**Shear modulus, transverse speed of sound and elastic constant C11 for crystals that contain strontium**

For 17 crystals that contain strontium, the table shows shear modulus, transverse speed of sound and elastic constant C11. These are results of PET-OMat-S calculations run in UPET 0.3.1.

```json
[
  {"crystal": "SrB6 (Pm-3m)", "shear modulus (GPa)": 115, "transverse speed of sound (km/s)": 5.786, "C11 (GPa)": 420.1},
  {"crystal": "Sr2VAlO6 (P4/mmm)", "shear modulus (GPa)": 103, "transverse speed of sound (km/s)": 4.513, "C11 (GPa)": 280.3},
  {"crystal": "SrZrO3 (cubic perovskite)", "shear modulus (GPa)": 89, "transverse speed of sound (km/s)": 4.143, "C11 (GPa)": 309.7},
  {"crystal": "Sr3HfMn2O9 (P4/mmm)", "shear modulus (GPa)": 92, "transverse speed of sound (km/s)": 3.894, "C11 (GPa)": 265.0},
  {"crystal": "SrHfO3 (cubic perovskite)", "shear modulus (GPa)": 98, "transverse speed of sound (km/s)": 3.646, "C11 (GPa)": 335.9},
  {"crystal": "Sr2TaGaO6 (Fm-3m)", "shear modulus (GPa)": 87, "transverse speed of sound (km/s)": 3.567, "C11 (GPa)": 261.4},
  {"crystal": "SrCaS2 (P4/mmm)", "shear modulus (GPa)": 35, "transverse speed of sound (km/s)": 3.368, "C11 (GPa)": 94.6},
  {"crystal": "SrMoO3 (cubic perovskite)", "shear modulus (GPa)": 52, "transverse speed of sound (km/s)": 3.010, "C11 (GPa)": 215.8},
  {"crystal": "SrEu3O4 (Pm-3m)", "shear modulus (GPa)": 64, "transverse speed of sound (km/s)": 2.914, "C11 (GPa)": 190.2},
  {"crystal": "Sr2PdWO6 (Fm-3m)", "shear modulus (GPa)": 51, "transverse speed of sound (km/s)": 2.743, "C11 (GPa)": 238.4},
  {"crystal": "SrCd3O4 (Pm-3m)", "shear modulus (GPa)": 49, "transverse speed of sound (km/s)": 2.673, "C11 (GPa)": 175.5},
  {"crystal": "SrNiGe3 (I4mm)", "shear modulus (GPa)": 35, "transverse speed of sound (km/s)": 2.378, "C11 (GPa)": 107.7},
  {"crystal": "Ba3Sr3Zn2N6 (P-6)", "shear modulus (GPa)": 28, "transverse speed of sound (km/s)": 2.368, "C11 (GPa)": 75.9},
  {"crystal": "SrCaTe2 (P4/mmm)", "shear modulus (GPa)": 22, "transverse speed of sound (km/s)": 2.195, "C11 (GPa)": 62.9},
  {"crystal": "SrZrPd2As2 (R3m)", "shear modulus (GPa)": 23, "transverse speed of sound (km/s)": 1.877, "C11 (GPa)": 132.2},
  {"crystal": "SrMnBiAs (I4/mmm)", "shear modulus (GPa)": 21, "transverse speed of sound (km/s)": 1.790, "C11 (GPa)": 57.5},
  {"crystal": "SrLaBi (I4/mmm)", "shear modulus (GPa)": 20, "transverse speed of sound (km/s)": 1.745, "C11 (GPa)": 48.6}
]
```

The transverse speed of sound ranges from 1.745 km/s for SrLaBi to 5.786 km/s for SrB6. Crystals with a higher shear modulus mostly have a higher transverse speed of sound as well. Sr2PdWO6 and SrCaS2 are an exception. The shear modulus of Sr2PdWO6, 51 GPa, exceeds that of SrCaS2, 35 GPa, yet the transverse speed of sound of Sr2PdWO6 is lower: 2.743 km/s against 3.368 km/s. Calculations of this kind do not show whether all of these crystals can be made. Some exist only on paper.